**Calculated Poisson's ratio, elastic constant C12 and elastic constant C13: crystals of two elements**

Calculations with PBEsol in VASP gave Poisson's ratio, elastic constant C12 and elastic constant C13 for 15 crystals of two elements. The table collects the results.

```
crystal  structure  Poisson's ratio  C12 (GPa)  C13 (GPa)
VN        wurtzite            0.387     170.90        212
Al3Cd        P-6m2            0.354      60.44         60
VAg3        P4/mmm            0.346     117.66        101
NiPd        P4/nmm            0.335     132.60        186
NbPt3     P6_3/mmc            0.330     199.21        188
Ti3Co       P4/mmm            0.327     113.00        109
Al2Au    CdI2 type            0.307      71.06         86
Al2Mo       P6/mmm            0.305     136.14         77
WAs2        I4/mcm            0.298      83.45        137
NaBi        P4/mmm            0.275      10.62         15
NbP        WC type            0.251     120.31        157
GaAs          R-3m            0.239      37.54         29
SrIn2       P6/mmm            0.230      24.25         27
VSi2        P6_222            0.172      62.16         79
SiC5         P-3m1            0.144     108.68         91
```

At 212 GPa, VN has the highest elastic constant C13 in the table. At the other end stands NaBi, with 15 GPa. In most pairs of crystals, the one with the higher elastic constant C12 also has the higher elastic constant C13. Compare Al2Mo with WAs2. The elastic constant C12 of Al2Mo is higher: 136.14 GPa against 83.45 GPa. The elastic constant C13 of Al2Mo is lower: 77 GPa against 137 GPa.